## Table of formation energy, mean nearest-neighbour distance, density of states near the Fermi level and density for crystals of space group I4/mmm

The following table contains the formation energy, mean nearest-neighbour distance, density of states near the Fermi level and density of 6 crystals of space group I4/mmm. These values were obtained by calculation with SCAN+rVV10, run in VASP.

```
crystal   formation energy (eV/atom)  mean nearest-neighbour distance (Å)  DOS within 0.2 eV of the Fermi level (states/eV per atom)  density (g/cm³)
NbAl5Ni2                       -0.61                                2.481                                                      0.265             5.26
NbAl5Pt2                       -0.80                                2.583                                                      0.384             8.55
NbAl5Ir2                       -0.81                                2.583                                                      0.085             8.72
Ti2TaW5                        -0.03                                2.733                                                      1.010            15.79
TaNb2W5                        -0.08                                2.763                                                      0.427            16.44
TaW5Mo2                        -0.06                                2.736                                                      0.439            17.02
```

The mean nearest-neighbour distance ranged from 2.481 Å for NbAl5Ni2 to 2.763 Å for TaNb2W5. Crystals with a larger mean nearest-neighbour distance tended to have a higher density as well. Compared with TaW5Mo2, TaNb2W5 had a larger mean nearest-neighbour distance, 2.763 Å against 2.736 Å, and yet a lower density, 16.44 g/cm³ against 17.02 g/cm³, contrary to the tendency.